This table holds calculated band gaps for 8 crystals that contain indium. I ran the calculations in VASP 6.6.1 at the RPBE+D3 level. I had relaxed the crystal structures with PBE+D3(BJ) before these calculations. The mean atomic mass in the table is not a calculated result. It follows from the formula. I cannot tell from these calculations whether every crystal listed here can be made. Some are known only on paper.

| crystal | structure | band gap (eV) | mean atomic mass (u) |
|---|---|---|---|
| In2SeS | R3m | 0.6 | 85 |
| Ga2In2Se3S | P3m1 | 0.7 | 80 |
| In6TeSe2S3 | Cm | 0.5 | 89 |
| Ga6In2Se5S3 | P3m1 | 0.9 | 71 |
| InSe | P-6m2 | 0.4 | 97 |
| Ga3InSe4 | Cm | 0.7 | 80 |
| In2Cd2O5 | P-3m1 | 0.5 | 59 |
| GaInTeSe | Cm | 0.2 | 98 |

Crystals with a larger band gap mostly have a lower mean atomic mass. The tendency does not hold for Ga2In2Se3S and In2Cd2O5. The band gap of Ga2In2Se3S is larger (0.7 eV against 0.5 eV), but its mean atomic mass (80 u) is higher than that of In2Cd2O5 (59 u). Separating out the 4 crystals that contain sulfur gives a mean band gap of 0.7 eV for them and 0.5 eV for the rest. The band gap of Ga6In2Se5S3, 0.9 eV, is the largest in the table, and that of GaInTeSe, 0.2 eV, is the smallest.